## Calculated mean nearest-neighbour distance and lattice parameter b for crystals of space group Ama2 that contain sulfur

The table below lists mean nearest-neighbour distance and lattice parameter b for 12 crystals of space group Ama2 that contain sulfur, calculated with MACE-MPA-0 in MACE.

| crystal | mean nearest-neighbour distance (Å) | b (Å) |
|---|---|---|
| ZnCu2GeS4 | 2.2628 | 7.481 |
| CdCu2SiS4 | 2.2205 | 7.577 |
| CdCu2GeS4 | 2.3025 | 7.618 |
| Cu2HgGeS4 | 2.3060 | 7.628 |
| Zn2GaAgS4 | 2.3413 | 7.816 |
| CuAg2AsS4 | 2.3144 | 7.901 |
| GaInAg2S4 | 2.3904 | 8.284 |
| ZnAg2SnS4 | 2.4202 | 8.292 |
| SnPb2S4 | 2.5640 | 10.380 |
| Sr2SnS4 | 2.5666 | 10.422 |
| Ag2GePbS4 | 2.3991 | 10.428 |
| Ga4TeSeS2 | 2.5959 | 11.193 |

Lattice parameter b generally follows mean nearest-neighbour distance: crystals whose mean nearest-neighbour distance is larger mostly have a larger lattice parameter b. The tendency does not hold for SnPb2S4 and Ag2GePbS4. With mean nearest-neighbour distance values of 2.5640 Å and 2.3991 Å, the lattice parameter b of SnPb2S4 is smaller: 10.380 Å against 10.428 Å. Of all entries, Ga4TeSeS2 shows the largest lattice parameter b and ZnCu2GeS4 the smallest: 11.193 Å against 7.481 Å. Mean lattice parameter b is 7.641 Å for the 5 crystals that contain copper and 9.545 Å for the rest.

These calculations do not show whether all of these crystals can be made. Some exist only on paper.